The values in the table were not taken from experiment but calculated with MACE-MPA-0 in MACE 0.3.16: they gave the mean nearest-neighbour distance and density of 13 crystals that contain scandium. The column for mean atomic mass did not come from the calculations. It was worked out from the formula. It should be kept in mind that calculations like these do not show whether all of these crystals can be made. Some exist only on paper.

| crystal | mean nearest-neighbour distance (Å) | density (g/cm³) | mean atomic mass (u) |
|---|---|---|---|
| Sc2Si3N4O3 (P-42_1m) | 1.77 | 3.38 | 23 |
| ScInSiGeO7 (P1) | 1.77 | 4.44 | 34 |
| ScAlN2 (P-4m2) | 1.98 | 3.32 | 25 |
| Sc2TaNbO8 (C222) | 2.01 | 5.01 | 41 |
| NaScHf2O6 (I-42m) | 2.14 | 6.88 | 52 |
| KLaScTaO6 (P4mm) | 2.15 | 6.09 | 50 |
| Y3ScO6 (Cm) | 2.19 | 5.06 | 41 |
| Lu2ScInN4 (I-4m2) | 2.29 | 9.30 | 71 |
| MgSc6CdC2 (Fm-3m) | 2.47 | 3.76 | 43 |
| ScMn4Al8 (I4/mmm) | 2.58 | 4.20 | 37 |
| Sc2Ni2Sn (P4/mbm) | 2.64 | 6.32 | 65 |
| ScGe (Cmcm) | 2.70 | 5.08 | 59 |
| Y2ScSb3 (Immm) | 3.02 | 5.70 | 98 |

The table showed a tendency for the mean atomic mass to be higher in crystals whose mean nearest-neighbour distance was larger. This did not hold for ScMn4Al8 and NaScHf2O6. Although the mean nearest-neighbour distance was larger for ScMn4Al8 (2.58 Å) than for NaScHf2O6 (2.14 Å), the mean atomic mass of ScMn4Al8 (37 u) was lower than that of NaScHf2O6 (52 u).